Computed minimum direct gap and effective hole mass of crystals that contain nitrogen

The table lists 11 crystals that contain nitrogen. For each one it gives the minimum direct gap and effective hole mass. All values were calculated with PBEsol in SIESTA 5.4.2. These calculations start from structures that were already relaxed with r2SCAN.

```json
[
  {"crystal": "Sc2AlInN4 (Cmmm)", "minimum direct gap (eV)": 0.8, "hole mass (mₑ)": 0.3},
  {"crystal": "Sc3AlN4 (Pm)", "minimum direct gap (eV)": 1.6, "hole mass (mₑ)": 0.4},
  {"crystal": "YSc4InN6 (C2/m)", "minimum direct gap (eV)": 1.4, "hole mass (mₑ)": 0.5},
  {"crystal": "ScInN2 (I4_1/amd)", "minimum direct gap (eV)": 1.6, "hole mass (mₑ)": 0.5},
  {"crystal": "Y3AlInN5 (Cm)", "minimum direct gap (eV)": 1.6, "hole mass (mₑ)": 0.6},
  {"crystal": "Sc2AlIn2N5 (R3m)", "minimum direct gap (eV)": 1.5, "hole mass (mₑ)": 0.6},
  {"crystal": "YSc4GaN6 (Cm)", "minimum direct gap (eV)": 0.4, "hole mass (mₑ)": 0.7},
  {"crystal": "LaTiNO2 (I2_12_12_1)", "minimum direct gap (eV)": 1.3, "hole mass (mₑ)": 0.9},
  {"crystal": "Hf2N2O (C2/m)", "minimum direct gap (eV)": 2.2, "hole mass (mₑ)": 0.9},
  {"crystal": "Si3Ge2SnN8 (Pm)", "minimum direct gap (eV)": 2.7, "hole mass (mₑ)": 1.3},
  {"crystal": "Ca4HfN4 (P-1)", "minimum direct gap (eV)": 1.3, "hole mass (mₑ)": 2.1}
]
```

Si3Ge2SnN8 has the largest minimum direct gap in the table, at 2.7 eV. YSc4GaN6 has the smallest, at 0.4 eV. There is no obvious pattern between the effective hole mass and the minimum direct gap in these data. The 6 crystals that contain scandium have a mean minimum direct gap of 1.2 eV. The others average 1.8 eV.